Calculations with PBEsol+D3(BJ) in SIESTA gave the energy above the bulk, band gap, layer spacing and mean nearest-neighbour distance shown here. The set covers 7 sheets that contain bismuth.

```
crystal         form  energy above the bulk (J/m²)  band gap (eV)  layer spacing (Å)  mean nearest-neighbour distance (Å)
Bi3SbTe6    2 layers                         0.819           0.55               9.96                                3.048
BiSbTe3     2 layers                         0.798           0.49               9.93                                3.047
Bi2Se3      3 layers                         0.764           0.38               9.28                                2.895
BiSbTe2Se   3 layers                         0.908           0.28               9.63                                2.974
BiSbSe3     3 layers                         0.712           0.25               9.28                                2.864
LiBiBr2Cl2  2 layers                         0.388           2.75               4.92                                2.658
Bi2Te3      3 layers                         0.819           0.49               9.96                                3.083
```

Top of the range in mean nearest-neighbour distance: Bi2Te3, 3.083 Å. Bottom: LiBiBr2Cl2, 2.658 Å. A larger layer spacing usually goes with a larger mean nearest-neighbour distance in this table.